Listed here are 13 crystals of space group R3m together with their band gaps, as calculated in VASP at the HSE03 level. These calculations start from structures that had already been relaxed with PBE. Unlike the other columns, the mean atomic mass is fixed by the formula and was not calculated.

```
crystal       mean atomic mass (u)  band gap (eV)
Si2GeN4                       26.4           3.57
BaSrTi2O6                     41.7           3.55
SiC                           20.0           2.67
TiSiC2                        25.0           1.87
Al3In2P5                      46.5           1.86
ZnSiN2                        30.4           1.60
Al3In2As5                     68.5           1.15
ZnPbTe2                      131.9           0.98
Al3In2Sb5                     91.9           0.95
MgHgTeSe                     107.9           0.51
Zn2Hg2TeSe2S                 106.2           0.43
HgCdTe2                      142.1           0.24
Al3In2Bi5                    135.5           0.00
```

In terms of band gap, Si2GeN4 comes top with 3.57 eV and Al3In2Bi5 bottom with 0.00 eV. The band gap and the mean atomic mass tend to move in opposite directions across the table. Si2GeN4 and SiC run against this trend. The mean atomic mass of Si2GeN4 is higher (26.4 u versus 20.0 u), while its band gap is larger (3.57 eV versus 2.67 eV). It should be borne in mind that such calculations do not establish whether all of these crystals can be made. Some are only on paper.